# Calculated elastic constant C33, elastic constant C11, formation energy and elastic constant C12 of crystals of three elements

For 11 crystals of three elements, the elastic constant C33, elastic constant C11, formation energy and elastic constant C12 were calculated with PET-MAD-S 1.6+D3(BJ) using UPET, and the results are collected in the following table.

| crystal | structure | C33 (GPa) | C11 (GPa) | formation energy (eV/atom) | C12 (GPa) |
|---|---|---|---|---|---|
| Sc2InN3 | P-3m1 | 406.0 | 408 | −1.54 | 105.93 |
| HfSiC2 | P6_3mc | 290.7 | 288 | −0.21 | 99.25 |
| Ru4Si3Ge | R3 | 289.8 | 277 | −0.59 | 116.54 |
| CdSiAs2 | I-42d | 85.2 | 102 | −0.19 | 51.32 |
| ZnHgS2 | P-4m2 | 87.8 | 101 | −0.65 | 38.41 |
| Al5Sb4As | I-4 | 81.8 | 89 | −0.29 | 34.82 |
| Ga2TeSe | P-6m2 | 24.5 | 84 | −0.54 | 22.76 |
| GaInSb2 | P3m1 | 98.8 | 81 | −0.18 | 31.50 |
| Al3Ga5Te8 | P3m1 | 28.7 | 75 | −0.44 | 19.97 |
| LiAsH6 | R-3 | 38.5 | 33 | 0.31 | −1.01 |
| TiPbCl6 | R3 | 18.6 | 25 | −1.70 | 15.31 |

In these crystals, a higher elastic constant C11 generally goes along with a higher elastic constant C33. The trend does not hold for every pair. For CdSiAs2 the elastic constant C11 is 102 GPa, higher than the 81 GPa of GaInSb2, but the elastic constant C33 of CdSiAs2 is 85.2 GPa, which is lower than the 98.8 GPa found for GaInSb2. The 3 crystals that contain silicon have a mean elastic constant C33 of 221.9 GPa, while the mean for the remaining crystals is 98.1 GPa.